Calculated band gaps of crystals that contain arsenic

The table below lists the band gaps of 6 crystals that contain arsenic, as calculated with RPBE+D3(BJ) in PySCF. Prior to these calculations, each crystal structure was relaxed with PBE. No calculation is needed for the mean atomic mass, which is determined by the formula of each crystal.

\begin{tabular}{lrr}
\hline
crystal & band gap (eV) & mean atomic mass (u) \\
\hline
AlAs (zinc blende) & 1.79 & 50.95 \\
Al2SbAs (P-4m2) & 0.85 & 62.66 \\
Al4Sb2AsP (Pm) & 0.81 & 57.17 \\
Al4SbAs3 (Cm) & 1.04 & 56.81 \\
Al4SbAs2P (Cm) & 1.00 & 51.31 \\
Al4SbAsP2 (Cm) & 1.02 & 45.82 \\
\hline
\end{tabular}

The largest band gap in the table is found for AlAs, at 1.79 eV, and the smallest band gap for Al4Sb2AsP, at 0.81 eV. On the whole, a higher mean atomic mass is accompanied by a smaller band gap, though some exceptions occur. Exceptions do occur. For AlAs, a mean atomic mass of 50.95 u is found together with a band gap of 1.79 eV, and for Al4SbAsP2, a mean atomic mass of 45.82 u together with a band gap of 1.02 eV. Thus AlAs has the higher mean atomic mass, but its band gap is larger. The crystals AlAs and Al4SbAs2P have nearly the same mean atomic mass (50.95 u and 51.31 u), yet their values of band gap differ clearly: 1.79 eV against 1.00 eV.